Listed here are 14 silicon vacancies in crystals that contain oxygen together with their gap between filled and empty levels and defect formation energy, as calculated in GPAW at the PBEsol level.

| crystal | crystal structure | defect | gap between filled and empty levels (eV) | defect formation energy (eV) |
|---|---|---|---|---|
| SiGeO4 | C222_1 | Si vacancy, cell of 23 atoms | 1.198 | 14.63 |
| Si3SnO8 | C2 | Si vacancy (site 2 of 2), cell of 23 atoms | 0.845 | 15.67 |
| SiGeN2O | Cm | Si vacancy, cell of 29 atoms | 0.301 | 12.95 |
| SiO2 | P3_121 | Si vacancy, cell of 26 atoms | 0.211 | 7.77 |
| Si2N2O | Cmc2_1 | Si vacancy, cell of 29 atoms | 0.169 | 13.09 |
| MgZnSiO4 | I2_12_12_1 | Si vacancy, cell of 27 atoms | 0.151 | 14.50 |
| Si2CO6 | C2 | Si vacancy, cell of 35 atoms | 0.082 | 14.53 |
| BaSi6N8O | Imm2 | Si vacancy (next to 4 N), cell of 31 atoms | 0.071 | 11.70 |
| NaAlSi2O6 | C2/c | Si vacancy, cell of 39 atoms | 0.065 | 15.18 |
| In2Si2O7 | C2/m | Si vacancy, cell of 32 atoms | 0.056 | 15.37 |
| SnSiO4 | Cmmm | Si vacancy, cell of 23 atoms | 0.000 | 13.50 |
| MgSiO3 | C2/m | Si vacancy, cell of 29 atoms | 0.000 | 10.80 |
| ScInSi2O7 | C2 | Si vacancy, cell of 32 atoms | 0.000 | 15.25 |
| NbInSi2O8 | I-4m2 | Si vacancy (site 2 of 2), cell of 35 atoms | 0.000 | 14.23 |

Knowing the gap between filled and empty levels of a crystal in this set gives little indication of its defect formation energy.